### Calculated maximum gap near the Fermi level, maximum atomic spin moment and change in volume per atom of tellurium-doped crystals

Using Quantum ESPRESSO, I obtained the maximum gap near the Fermi level, maximum atomic spin moment and change in volume per atom of 8 tellurium-doped crystals at the PBEsol level. These calculated values are listed in the table.

| crystal | crystal structure | defect | max. gap near the Fermi level (eV) | max. spin moment of an atom (μB) | change in volume (%) |
|---|---|---|---|---|---|
| TlCl | Cmcm | Te-doped, cell of 24 atoms | 1.55 | 0.32 | 1.004 |
| PbBrF | P4/nmm | Te-doped, cell of 24 atoms | 1.60 | 0.45 | 1.533 |
| CsI3 | Pnma | Te-doped, cell of 32 atoms | 1.17 | 0.20 | 0.356 |
| K2PtI6 | P4/mnc | Te-doped, cell of 36 atoms | 0.36 | 0.30 | -0.019 |
| LiBr | rock salt | Te-doped, cell of 32 atoms | 3.75 | 0.36 | 1.942 |
| SrBrF | P4/nmm | Te-doped, cell of 24 atoms | 3.61 | 0.51 | 3.132 |
| Cs2IF | P4/mbm | Te-doped, cell of 32 atoms | 2.04 | 0.61 | 0.339 |
| KBr | CsCl type | Te-doped, cell of 32 atoms | 2.99 | 0.56 | 1.700 |

In this set, the maximum gap near the Fermi level is largest for Te-doped LiBr and smallest for Te-doped K2PtI6, at 3.75 eV and 0.36 eV respectively. As a rule, though not without exception, a crystal with a larger change in volume per atom also has a larger maximum gap near the Fermi level here. An exception is Te-doped TlCl: its change in volume per atom of 1.004 % is larger than that of Te-doped Cs2IF (0.339 %), but its maximum gap near the Fermi level is smaller, 1.55 eV compared with 2.04 eV.